The data set covers 10 sheets that contain chlorine. For each of them the table gives the band gap, layer spacing, work function and mean nearest-neighbour distance, calculated with rev-vdW-DF2 in VASP 6.6.1.

```
crystal      form  band gap (eV)  layer spacing (Å)  work function (eV)  mean nearest-neighbour distance (Å)
TiCl3    2 layers          0.000              5.873                5.37                                2.413
CdFeCl4  2 layers          0.000              5.829                5.73                                2.506
CuCl2    5 layers          0.000              5.684                6.73                                2.286
CoSnCl6  2 layers          0.000              5.844                6.53                                2.419
MnFeCl4  2 layers          0.000              5.856                5.78                                2.479
FeCl2    3 layers          0.000              5.898                5.69                                2.450
FeNiCl4  2 layers          0.000              5.780                5.87                                2.407
NbBiCl   3 layers          0.000              7.691                4.07                                2.708
FeCuCl4  2 layers          0.000              5.795                6.39                                2.393
YCl      2 layers          0.000              9.345                4.96                                2.764
```

Of all the crystals here, YCl has the largest mean nearest-neighbour distance (2.764 Å) and CuCl2 the smallest mean nearest-neighbour distance (2.286 Å). I see a tendency for crystals with a larger mean nearest-neighbour distance to have a larger layer spacing too, with some exceptions. Compare CdFeCl4 with TiCl3. With 2.506 Å against 2.413 Å, CdFeCl4 has a larger mean nearest-neighbour distance, yet its layer spacing of 5.829 Å is smaller than the 5.873 Å of TiCl3.